Lattice parameter a and density in a set of crystals of space group P2/m that contain oxygen

For 10 crystals of space group P2/m that contain oxygen, the lattice parameter a and density were calculated with CHGNet 0.3.0 using the chgnet package, and the results are collected in the table below. The column for mean atomic mass follows from each formula alone and is independent of the calculations.

| crystal | mean atomic mass (u) | a (Å) | density (g/cm³) |
|---|---|---|---|
| Li4CrFe3O8 | 23.5 | 5.16 | 4.1 |
| Si3GeO8 | 23.7 | 4.28 | 4.7 |
| Na2TiNiO4 | 27.1 | 5.28 | 4.2 |
| Zr2SiGeO8 | 34.3 | 4.67 | 5.2 |
| Zr3SiO8 | 35.8 | 4.75 | 5.0 |
| HfTi3O8 | 37.5 | 4.69 | 5.6 |
| SiSn3O8 | 42.7 | 4.66 | 6.2 |
| Zr2HfTiO8 | 44.7 | 4.85 | 5.9 |
| HfTiMo2O8 | 45.5 | 4.76 | 6.3 |
| HfSn3O8 | 55.2 | 4.85 | 7.3 |

The highest density in the table belongs to HfSn3O8 (7.3 g/cm³). The lowest density belongs to Li4CrFe3O8 (4.1 g/cm³). Crystals with a higher density tend, on the whole, to have a higher mean atomic mass as well. One departure from the trend involves Si3GeO8 and Na2TiNiO4. The density is 4.7 g/cm³ for Si3GeO8 and 4.2 g/cm³ for Na2TiNiO4, whereas the mean atomic mass is 23.7 u and 27.1 u respectively, so the mean atomic mass of Si3GeO8 is lower despite its higher density. Na2TiNiO4 has heavier atoms than Si3GeO8, yet each occupies 10.8 Å³ on average against 8.5 Å³. This larger volume per atom accounts for its lower density. Splitting the table, the 4 entries that contain hafnium average 6.3 g/cm³ in density, compared with 4.9 g/cm³ for the others.